The table below contains 11 crystals of space group P4/n that contain antimony, together with their lattice parameter a and formation energy as calculated in VASP with PBE. The column of mean atomic mass requires no calculation, as it is determined by the formula.

```
crystal      mean atomic mass (u)  a (Å)  formation energy (eV/atom)
Ta5NiSb9                    137.3  8.713                      -0.014
Tb5NiSb9                    129.9  9.156                      -0.660
Tb5FeSb9                    129.8  9.698                      -0.599
V5Bi4Sb5                    121.4  8.595                       0.146
Zr5CoSb9                    107.4  8.905                      -0.529
Zr5NiSb9                    107.4  8.913                      -0.567
Zr5MnSb9                    107.1  9.032                      -0.498
Mn5CoSb9                     95.3  8.817                       0.147
Ti5CoSb9                     92.9  8.690                      -0.308
Sc5FeSb9                     91.8  8.964                      -0.492
Mn5NiSb5As4                  82.8  8.398                      -0.001
```

Crystals with a higher formation energy tend to have a smaller lattice parameter a. The tendency does not hold for every pair. For Zr5MnSb9, the formation energy is higher than for Zr5NiSb9 (-0.498 eV/atom and -0.567 eV/atom), but the lattice parameter a is larger (9.032 Å and 8.913 Å).